The table lists 7 crystals of space group Pmmm with their mean nearest-neighbour distance and formation energy. All values come from PBEsol calculations run in CP2K 2026.2.

```
crystal    mean nearest-neighbour distance (Å)  formation energy (eV/atom)
Ge3SnTe4                                  3.00                     −0.2025
Pd3PbS4                                   2.38                     −0.3031
Ge3SnSe4                                  2.83                     −0.3137
Ge3SnS4                                   2.72                     −0.3717
TaCoIrRu                                  2.67                     −0.3847
TiNb7N8                                   2.17                     −1.3166
HfSi2SnO8                                 1.85                     −2.5200
```

Now compare the mean nearest-neighbour distance with the formation energy. Crystals whose mean nearest-neighbour distance is larger mostly have a higher formation energy too. This is a tendency, not a strict rule. Ge3SnS4 and Pd3PbS4 break the pattern. The mean nearest-neighbour distance of Ge3SnS4 is larger: 2.72 Å against 2.38 Å. But its formation energy is lower: −0.3717 eV/atom against −0.3031 eV/atom. In the table, Ge3SnTe4 has the largest mean nearest-neighbour distance. That value is 3.00 Å. At the other end sits HfSi2SnO8, with 1.85 Å.